Using LDA in GPAW, we obtained the minimum optical phonon frequency and lattice parameter a of 11 crystals of space group R3m that contain sulfur. The table shows them. The mean atomic mass follows directly from the composition. It is not computed.

\begin{tabular}{lrrr}
\hline
crystal & mean atomic mass (u) & min. optical phonon at Γ (cm⁻¹) & a (Å) \\
\hline
Al2CS & 24.5 & 144.84 & 3.409 \\
Al2SeS & 41.2 & 73.48 & 3.608 \\
Ga2CS & 45.9 & 99.78 & 3.472 \\
AlCuSeS & 50.4 & 53.32 & 3.800 \\
GeS & 52.3 & 87.13 & 3.728 \\
AlAgSeS & 61.5 & 43.23 & 4.003 \\
Ga2SeS & 62.6 & 63.76 & 3.643 \\
ZnCdSeS & 72.2 & 48.23 & 3.993 \\
GaInSeS & 73.9 & 54.67 & 3.748 \\
ZnHgS2 & 82.5 & 38.91 & 3.904 \\
CdHgSeS & 106.0 & 28.26 & 4.176 \\
\hline
\end{tabular}

The highest minimum optical phonon frequency in the table belongs to Al2CS (144.84 cm⁻¹). The lowest minimum optical phonon frequency belongs to CdHgSeS (28.26 cm⁻¹). Minimum optical phonon frequency and lattice parameter a mostly run in opposite directions. A higher minimum optical phonon frequency usually comes with a smaller lattice parameter a.

An exception is GeS. Its minimum optical phonon frequency of 87.13 cm⁻¹ is higher than the 73.48 cm⁻¹ of Al2SeS. Its lattice parameter a of 3.728 Å is larger than the 3.608 Å of Al2SeS. On average, the minimum optical phonon frequency is 52.14 cm⁻¹ for the 7 crystals that contain selenium. For the rest, it is 92.66 cm⁻¹.